## Mean nearest-neighbour distance, density and formation energy of crystals that contain arsenic

Computed with PET-OMAD-S (UPET 0.3.1): mean nearest-neighbour distance, density and formation energy for 16 crystals that contain arsenic. The mean atomic mass needs no calculation, just the formula.

```
crystal               mean nearest-neighbour distance (Å)  density (g/cm³)  formation energy (eV/atom)  mean atomic mass (u)
BaSn2AsP (P4mm)                                     2.795              4.8                     −0.2781                  96.1
HfNb2MoAs4 (Pmm2)                                   2.601              9.2                     −0.6971                  95.0
AlGa2Sb4As (P-4m2)                                  2.682              5.1                      0.0426                  91.0
In4As3P (R3m)                                       2.601              5.4                     −0.1944                  89.4
AlIn3As4 (Cm)                                       2.545              5.2                     −0.2494                  83.9
Ga6Sb2As3P (Cm)                                     2.566              6.2                     −0.0056                  76.5
AlGa2InAs4 (P-42m)                                  2.486              5.0                     −0.2967                  72.6
Al3Ga2In2As7 (I-4m2)                                2.487              4.8                     −0.3185                  69.6
Al3In3As5P (P3m1)                                   2.491              4.6                     −0.3014                  69.2
Al2Ga2InAs5 (Imm2)                                  2.477              4.8                     −0.3258                  68.3
AlGa2In2As3P2 (Cm)                                  2.436              4.8                     −0.2994                  68.3
Al2GaSbAs2 (P3m1)                                   2.490              4.4                     −0.2558                  65.9
Al3GaInAs5 (Imm2)                                   2.479              4.5                     −0.3501                  64.0
K5AuAsP (P6_3mc)                                    2.934              3.2                     −0.3989                  62.3
Al2GaAsN2 (I-4m2)                                   2.027              4.4                     −0.5857                  37.8
B2AsN (Pmn2_1)                                      1.694              4.9                     −0.0556                  27.6
```

The density and the mean atomic mass tend to move together: higher density, higher mean atomic mass. Ga6Sb2As3P and BaSn2AsP go against this: Ga6Sb2As3P has the higher density (6.2 g/cm³ vs 4.8 g/cm³), yet its mean atomic mass is lower (76.5 u vs 96.1 u). More room per atom explains it: 33.29 Å³ for BaSn2AsP against 20.41 Å³ for Ga6Sb2As3P. As density is mean atomic mass divided by volume per atom, this outweighs the heavier atoms of BaSn2AsP. The density ranges from 3.2 g/cm³ for K5AuAsP to 9.2 g/cm³ for HfNb2MoAs4.